# Computed density of states near the Fermi level, formation energy, mean nearest-neighbour distance and density for a set of crystals of space group R-3m that contain oxygen

The following table reports calculated density of states near the Fermi level, formation energy, mean nearest-neighbour distance and density for 7 crystals of space group R-3m that contain oxygen. The calculations were made with PBE, and VASP 6.6.1 was used throughout. Densities obtained with PBE are usually slightly too low, because the calculated volumes exceed the measured ones by a small amount.

```json
[
  {"crystal": "ZnCdO2", "DOS within 0.2 eV of the Fermi level (states/eV per atom)": 0.018, "formation energy (eV/atom)": -1.118, "mean nearest-neighbour distance (Å)": 2.24, "density (g/cm³)": 7.332},
  {"crystal": "NbGeO4", "DOS within 0.2 eV of the Fermi level (states/eV per atom)": 0.271, "formation energy (eV/atom)": -1.778, "mean nearest-neighbour distance (Å)": 2.10, "density (g/cm³)": 6.170},
  {"crystal": "Hf2CO", "DOS within 0.2 eV of the Fermi level (states/eV per atom)": 0.261, "formation energy (eV/atom)": -1.794, "mean nearest-neighbour distance (Å)": 2.28, "density (g/cm³)": 12.994},
  {"crystal": "NbSiO4", "DOS within 0.2 eV of the Fermi level (states/eV per atom)": 0.329, "formation energy (eV/atom)": -1.956, "mean nearest-neighbour distance (Å)": 1.93, "density (g/cm³)": 5.475},
  {"crystal": "V2O3", "DOS within 0.2 eV of the Fermi level (states/eV per atom)": 0.456, "formation energy (eV/atom)": -2.028, "mean nearest-neighbour distance (Å)": 1.78, "density (g/cm³)": 2.632},
  {"crystal": "EuCuO2", "DOS within 0.2 eV of the Fermi level (states/eV per atom)": 1.084, "formation energy (eV/atom)": -2.035, "mean nearest-neighbour distance (Å)": 1.95, "density (g/cm³)": 6.094},
  {"crystal": "TiTaO4", "DOS within 0.2 eV of the Fermi level (states/eV per atom)": 0.711, "formation energy (eV/atom)": -2.643, "mean nearest-neighbour distance (Å)": 2.09, "density (g/cm³)": 7.990}
]
```

Taken as a whole, the table shows a lower density of states near the Fermi level for crystals whose formation energy is higher. The tendency does not hold for NbGeO4 and Hf2CO. With a formation energy of -1.778 eV/atom, NbGeO4 lies above Hf2CO at -1.794 eV/atom, yet the density of states near the Fermi level of NbGeO4 is higher, with 0.271 states/eV per atom against 0.261 states/eV per atom.